Here we give calculated electron affinity and band gap for 8 films that contain mercury. All values come from HSE03 runs in VASP. All crystal structures used here come from an earlier relaxation with PBEsol.

| crystal | crystal structure | film | electron affinity (eV) | band gap (eV) |
|---|---|---|---|---|
| Zn3CdHgSe5(100) | Imm2 | 4.1 Å | 3.45 | 2.41 |
| MgHg2SeS2(100) | I-4m2 | 4.2 Å | 3.83 | 2.16 |
| ZnHgSe2(11-20) | P3m1 | 8.3 Å | 4.14 | 1.93 |
| MgZnHgTe3(100) | Imm2 | 11.2 Å | 3.77 | 1.80 |
| CdHgSeS(11-20) | R3m | 8.5 Å | 4.36 | 1.70 |
| HgTe(10-10) | wurtzite | 8.0 Å | 4.04 | 1.13 |
| Hg3Te2Se(100) | I-4m2 | 6.8 Å | 4.19 | 1.10 |
| HgS(110) | zinc blende | 12.5 Å | 4.90 | 1.05 |

- On the whole, entries whose electron affinity is larger show a smaller band gap.
- Despite an electron affinity of 3.83 eV, larger than the 3.77 eV of MgZnHgTe3(100), MgHg2SeS2(100) has a band gap of 2.16 eV, which is larger than the 1.80 eV of MgZnHgTe3(100).
- Averaged over the 3 entries that contain zinc, the electron affinity is 3.79 eV. For the rest it is 4.26 eV.